This table holds density, volume per atom and elastic constant C13 for 13 crystals that contain oxygen, each obtained from PBE+D3(BJ) calculations run in VASP 6.6.1.

| crystal | structure | density (g/cm³) | volume per atom (Å³) | C13 (GPa) |
|---|---|---|---|---|
| LaIO | P4/nmm | 6.1 | 25.653 | 17.73 |
| Bi2Se2O | P4/nmm | 8.3 | 23.826 | 38.75 |
| Bi2S2O | P4/nmm | 7.7 | 21.598 | 37.52 |
| YBiS2O | P4/nmm | 6.0 | 21.048 | 36.10 |
| MgSn2PbO4 | I4mm | 6.1 | 18.079 | 12.55 |
| SnO2 | P3_221 | 5.1 | 16.316 | 9.67 |
| ZnSnO2 | I4mm | 5.5 | 16.247 | 51.93 |
| AgIO4 | I-42m | 5.1 | 16.091 | 25.26 |
| WMoS2O2 | P-6m2 | 7.3 | 14.311 | 13.82 |
| ZrO2 | CdI2 type | 4.8 | 14.103 | 8.62 |
| CoAg2GeO4 | P-3m1 | 6.6 | 12.842 | 28.93 |
| ZnO | wurtzite | 5.6 | 12.134 | 102.14 |
| WO2 | P6_3/mmc | 10.3 | 11.607 | 10.15 |

In this set, volume per atom shows no clear dependence on elastic constant C13. ZnO has the highest elastic constant C13 in the table, 102.14 GPa, and ZrO2 the lowest, 8.62 GPa.